# Densities of states near the Fermi level, calculated for crystals of four elements

The table gives densities of states near the Fermi level for 11 crystals of four elements, calculated with PBEsol in SIESTA. The mean atomic mass column follows directly from each formula.

| crystal | mean atomic mass (u) | DOS within 0.2 eV of the Fermi level (states/eV per atom) |
|---|---|---|
| Li4AlCu2Ag (R-3m) | 36.2 | 0.347 |
| SrSc2NbO6 (R32) | 36.6 | 0.500 |
| SrCaNb2O6 (Fm-3m) | 41.0 | 0.239 |
| TiTaGe2O6 (Fm-3m) | 47.0 | 0.423 |
| BaSrRu2O6 (Amm2) | 52.3 | 0.642 |
| FeCoNiCu (Pmm2) | 59.3 | 0.775 |
| BaY2PtO5 (Immm) | 65.6 | 0.468 |
| LiTa2SbN4 (I-4m2) | 68.3 | 0.289 |
| ZnAl2Ga2Pt (R3m) | 75.6 | 0.322 |
| Zr3Ge4Sn2C (Imm2) | 81.4 | 0.291 |
| ZrInCdNi2 (Cmmm) | 87.2 | 0.599 |

Of all entries, FeCoNiCu has the highest density of states near the Fermi level (0.775 states/eV per atom) and SrCaNb2O6 the lowest (0.239 states/eV per atom). In these data, mean atomic mass does not follow density of states near the Fermi level in any clear way.